### Values of mean nearest-neighbour distance and in-plane Young's modulus in single layers

We computed the mean nearest-neighbour distance and in-plane Young's modulus of 8 single layers at the SevenNet-0 level in SevenNet, and the table gathers the values.

| crystal | mean nearest-neighbour distance (Å) | in-plane Young's modulus (N/m) |
|---|---|---|
| SnC | 2.10 | 76 |
| VSe2 | 2.49 | 32 |
| BiSbTe2S | 2.95 | 25 |
| PtSeS | 2.46 | 27 |
| AlN | 1.80 | 110 |
| VClO | 2.17 | 60 |
| InCl | 2.91 | 9 |
| VCr3Cl4O4 | 2.15 | 71 |

Looking at the in-plane Young's modulus, the largest value belongs to AlN (110 N/m) and the smallest to InCl (9 N/m). Crystals with a higher in-plane Young's modulus mostly show a smaller mean nearest-neighbour distance, although not every pair need follow this. The trend does not hold for VSe2 and PtSeS. Although the in-plane Young's modulus of VSe2 is higher (32 N/m versus 27 N/m), its mean nearest-neighbour distance (2.49 Å) is larger than that of PtSeS (2.46 Å).